For 15 crystals of two elements, density and volume per atom were calculated with the unnamed code at the PBE level, and the results are collected below. The mean atomic mass is not a calculated result but follows from the formula.

```
crystal     structure  mean atomic mass (u)  density (g/cm³)  volume per atom (Å³)
TlOs2        P6_3/mmc                 194.9             18.8                  17.2
Pt2S     antifluorite                 140.7             13.9                  16.8
WSi2           P6_222                  80.0              9.8                  13.6
Sb8H            Pm-3m                 108.3              6.7                  26.8
MoTe2           P-3m1                 117.0              6.6                  29.6
Sr3Os          I4/mmm                 113.3              6.1                  30.7
ZrO2           P2_1/c                  41.1              5.7                  12.0
HfB4           I4/mmm                  44.3              5.6                  13.2
Zr2H3           P-6m2                  37.1              5.4                  11.5
ZnS            P4/mmm                  48.7              5.0                  16.3
GaP            P6_222                  50.3              4.4                  18.8
SnH5           I4/mmm                  20.6              3.8                   8.9
Mg2As          P6/mmm                  41.2              3.3                  20.9
Si3C           P6/mmm                  24.1              3.1                  12.8
CsGe2           Pn-3m                  92.7              2.3                  68.2
```

Among these crystals, TlOs2 has the highest density (18.8 g/cm³) and CsGe2 the lowest (2.3 g/cm³). Looking across the table, mean atomic mass and density tend to rise together, although the trend is not strict.

For CsGe2 and ZrO2, things go the other way: CsGe2 leads in mean atomic mass with 92.7 u against 41.1 u, but its density is lower, at 2.3 g/cm³ compared with 5.7 g/cm³. For CsGe2 the atoms are heavier than for ZrO2, yet the density is lower. The reason is the larger volume per atom of CsGe2, 68.2 Å³ against 12.0 Å³, as density equals mean atomic mass over volume per atom. One more exception appears for Sr3Os and WSi2. Even though Sr3Os has the higher mean atomic mass, 113.3 u versus 80.0 u for WSi2, the density of Sr3Os is lower, with 6.1 g/cm³ versus 9.8 g/cm³. The lower density of Sr3Os compared with WSi2 comes from the volume per atom, 30.7 Å³ against 13.6 Å³. That outweighs the heavier atoms of Sr3Os, since density is mean atomic mass divided by volume per atom.

With PBE, calculated volumes tend to be slightly too large, and densities accordingly slightly too low.